Here we look at 10 crystals that contain gallium. Their band gaps, given in the table, come from calculations with LDA carried out in PySCF. Before these calculations, the structures were relaxed with PBEsol, a different method. Unlike the other columns, the mean atomic mass needs no calculation of this kind, since it follows from the formula. We expect the band gaps from LDA to be somewhat smaller than measured ones, as is usually the case.

```
crystal             band gap (eV)  mean atomic mass (u)
TbYGa4 (P6/mmm)               0.0                    88
GaN (rock salt)               0.3                    42
Al3GaAs2P2 (P-4m2)            1.5                    45
AlGaSe3 (Cc)                  1.3                    67
Ti3Ga (P6_3/mmc)              0.0                    53
Ga2Cu2SeS3 (Pc)               0.5                    55
GaN (WC type)                 0.0                    42
Ga3BP4 (P-43m)                1.1                    43
Al2GaIn3Sb6 (P3m1)            0.0                   100
Ga4As3P (P-43m)               0.6                    67
```

Sorting the crystals by mean atomic mass leaves the band gap scattered, so within this table the two are not clearly related. Averaging the band gap over the 3 crystals that contain phosphorus gives 1.1 eV, compared with 0.3 eV for the rest.